Listed here are 8 crystals of two elements together with their Grüneisen parameter and density. The values come from PET-OMAD-S calculations run in UPET 0.3.1.

```json
[
  {"crystal": "Pd3Ir", "structure": "Cu3Au type", "Grüneisen parameter at 300 K": 2.53, "density (g/cm³)": 14.84},
  {"crystal": "ZrIr3", "structure": "Cu3Au type", "Grüneisen parameter at 300 K": 2.15, "density (g/cm³)": 18.25},
  {"crystal": "SnO2", "structure": "Pa-3", "Grüneisen parameter at 300 K": 1.95, "density (g/cm³)": 7.50},
  {"crystal": "ZrNi", "structure": "Cmcm", "Grüneisen parameter at 300 K": 1.60, "density (g/cm³)": 7.71},
  {"crystal": "CdCl2", "structure": "Pnnm", "Grüneisen parameter at 300 K": 1.50, "density (g/cm³)": 4.15},
  {"crystal": "V2In", "structure": "I4/mmm", "Grüneisen parameter at 300 K": 1.45, "density (g/cm³)": 7.71},
  {"crystal": "MgS", "structure": "P6_3mc", "Grüneisen parameter at 300 K": 0.37, "density (g/cm³)": 2.08},
  {"crystal": "Si5Ge", "structure": "I-4m2", "Grüneisen parameter at 300 K": 0.37, "density (g/cm³)": 2.89}
]
```

In most cases, a crystal whose density is higher also has a larger Grüneisen parameter. Compare V2In with SnO2: the density is 7.71 g/cm³ for V2In and 7.50 g/cm³ for SnO2, so V2In has the higher density. Its Grüneisen parameter, however, is smaller, 1.45 against 1.95. The density is highest for ZrIr3 and lowest for MgS, with values of 18.25 g/cm³ and 2.08 g/cm³.